The table lists mean nearest-neighbour distance and density for 10 crystals that contain niobium, calculated at the PET-OMAD-S level with UPET. The formula alone fixes the mean atomic mass, so this column is not a computed result.

| crystal | structure | mean atomic mass (u) | mean nearest-neighbour distance (Å) | density (g/cm³) |
|---|---|---|---|---|
| NbAg | R-3m | 100 | 2.80 | 9.785 |
| Nb3ZnNi | I4mm | 81 | 2.68 | 8.684 |
| TaNbW2Si8 | Cmmm | 72 | 2.64 | 8.642 |
| Nb6AlGa | Pm-3 | 82 | 2.63 | 8.027 |
| NbCrGe | P-62m | 73 | 2.50 | 8.405 |
| NbVS4 | Cmmm | 45 | 2.33 | 4.167 |
| TaNbCu6S8 | P-42m | 57 | 2.32 | 4.731 |
| Ta3Nb3CN5 | Cm | 75 | 2.18 | 11.906 |
| TaNb2N3 | P-3m1 | 68 | 2.18 | 10.783 |
| NbVCN | P4/mmm | 42 | 2.13 | 7.224 |

NbAg has the largest mean nearest-neighbour distance in the table (2.80 Å), and NbVCN has the smallest mean nearest-neighbour distance (2.13 Å). Crystals with a higher mean atomic mass mostly have a larger mean nearest-neighbour distance as well, though not without exception. Ta3Nb3CN5 and NbVS4 go against this tendency: Ta3Nb3CN5 has the higher mean atomic mass (75 u against 45 u), yet its mean nearest-neighbour distance is smaller (2.18 Å against 2.33 Å). The calculations cover crystals that may never have been made. They do not show which of them can be prepared.